Using MACE at the MACE-MPA-0 level, we obtained the lattice parameter a and density of 8 crystals with the rutile structure, as listed below. Mean atomic masses were taken from the formulas and are not results of the calculations.

```
crystal  mean atomic mass (u)  a (Å)  density (g/cm³)
W2N                       127  5.068             16.7
AuO2                       76  4.655             10.3
OsSe2                     116  5.654              9.3
HfO2                       70  4.868              9.1
SnO2                       50  4.827              6.7
ZrO2                       41  4.927              5.1
TiO2                       27  4.647              4.1
CaI2                       98  7.501              3.7
```

- CaI2 shows the largest lattice parameter a in the set, 7.501 Å, and TiO2 the smallest, 4.647 Å.
- A larger lattice parameter a is, for most entries, accompanied by a higher mean atomic mass.
- One departure from this trend involves ZrO2 and AuO2: although the lattice parameter a of ZrO2 is larger (4.927 Å versus 4.655 Å), its mean atomic mass, 41 u, is lower than that of AuO2, 76 u.
- In CaI2 and W2N we find one more exception: CaI2 has the larger lattice parameter a (7.501 Å vs. 5.068 Å), while its mean atomic mass is lower (98 u vs. 127 u).
- A mean lattice parameter a of 4.785 Å is found for the 5 crystals that contain oxygen, and one of 6.074 Å for all others.
- The lattice parameter a shows no steady trend down the group: TiO2 4.647 Å, ZrO2 4.927 Å, HfO2 4.868 Å.
- For AuO2 and TiO2, the lattice parameter a is nearly identical (4.655 Å, 4.647 Å), while the mean atomic mass differs clearly (76 u, 27 u).